# Arsenic-doped crystals that contain phosphorus: substitution energy and gap between filled and empty levels

This data set lists the substitution energy and gap between filled and empty levels of 9 arsenic-doped crystals that contain phosphorus, all calculated with PBEsol in Quantum ESPRESSO 7.5.

| crystal | crystal structure | defect | substitution energy (eV) | gap between filled and empty levels (eV) |
|---|---|---|---|---|
| GaInSbP | P3m1 | As-doped, cell of 32 atoms | 0.1 | 0.00 |
| GaIn3P4 | Amm2 | As-doped, +2.25% biaxial strain in the (001) plane, cell of 32 atoms | 0.0 | 0.36 |
| Al3Ga3Sb2P4 | Pmm2 | As-doped, cell of 24 atoms | -0.5 | 0.69 |
| SrZn2P2 | P-3m1 | As-doped, cell of 30 atoms | 0.2 | 0.70 |
| AlP | Imm2 | As-doped, −1% biaxial strain in the (110) plane, cell of 32 atoms | 0.4 | 1.23 |
| AlGa3P4 | P-4m2 | As-doped, cell of 32 atoms | 0.2 | 1.39 |
| GaAlP2 | P-4m2 | As-doped, cell of 32 atoms | 0.3 | 1.40 |
| GaP | zinc blende | As-doped, cell of 32 atoms | 0.2 | 1.41 |
| Al2GaP3 | Imm2 | As-doped, cell of 30 atoms | 0.3 | 1.44 |

Looking at the substitution energy and the gap between filled and empty levels side by side, the two tend to rise together. Not every pair follows the trend. As-doped AlP, whose substitution energy is higher than that of As-doped GaP (0.4 eV versus 0.2 eV), has a gap between filled and empty levels of 1.23 eV, which is smaller than the 1.41 eV found for As-doped GaP. The largest gap between filled and empty levels in the table belongs to As-doped Al2GaP3, at 1.44 eV. The smallest belongs to As-doped GaInSbP, at 0.00 eV. For the 5 crystals in the table that contain aluminium, the gap between filled and empty levels averages 1.23 eV, while the remaining crystals average 0.62 eV. Defect energies are given for neutral defects, with atoms exchanged with the pure elements.